### Films with (110) faces compared by work function and surface energy

For each of 12 films with (110) faces the table gives work function and surface energy from PBE calculations run in VASP.

```
crystal	crystal structure	film	work function (eV)	surface energy (J/m²)
CuAu(110)	P4/mmm	12.3 Å	4.860	1.1
Pd2BC2(110)	I4/mmm	4.1 Å	4.859	0.9
AuPd(110)	CsCl type	11.4 Å	5.278	1.1
MoSiGe(110)	I4mm	11.6 Å	4.195	1.9
WMoSi3Ge(110)	P4mm	6.9 Å	4.327	2.0
Fe5Ni4Pt(110)	Pmmm	4.2 Å	4.812	2.0
ZnCu4(110)	I4/m	4.1 Å	4.210	1.6
GePb(110)	zinc blende	13.6 Å	4.267	0.5
NbMn2Al(110)	Heusler	8.5 Å	4.568	2.2
Fe2PdPt(110)	Pmmm	4.4 Å	4.848	1.6
TiTaRe2(110)	Heusler	4.5 Å	4.574	2.9
ZrInCN(110)	P4/mmm	9.3 Å	3.541	0.8
```

Of all entries, AuPd(110) reaches the largest work function, 5.278 eV, while ZrInCN(110) has the smallest work function, 3.541 eV. No pattern connecting surface energy and work function emerges from this table. Crystals that contain palladium (3 in the table) average 4.995 eV in work function, while the others average 4.373 eV.